### Data on films with (0001) faces that contain tin: ionisation energy and minimum direct gap

The table below gives the ionisation energy and minimum direct gap of 6 films with (0001) faces that contain tin, calculated with PBEsol in GPAW 26.7.0.

| crystal | crystal structure | film | ionisation energy (eV) | minimum direct gap (eV) |
|---|---|---|---|---|
| CaSnO3(0001) | R-3 | 20.3 Å | 4.370 | 3.211 |
| Sn3N4(0001) | P6_3/m | 3.4 Å | 6.139 | 1.371 |
| ZnSnO3(0001) | R-3 | 4.7 Å | 6.767 | 2.546 |
| MgSnO3(0001) | R-3 | 9.4 Å | 6.161 | 3.190 |
| Sn(0001) | P6_3/mmc | 7.6 Å, H-capped | 4.586 | 0.174 |
| SiSn(0001) | P6_3/mmc | 20.7 Å, H-capped | 4.464 | 0.356 |

At 3.211 eV, the minimum direct gap of CaSnO3(0001) is the largest in the table. The minimum direct gap of Sn(0001), at 0.174 eV, is the smallest. No clear pattern links the ionisation energy to the minimum direct gap in these data. Averaged over the 3 crystals that contain oxygen, the minimum direct gap is 2.982 eV. For the others the mean is 0.634 eV.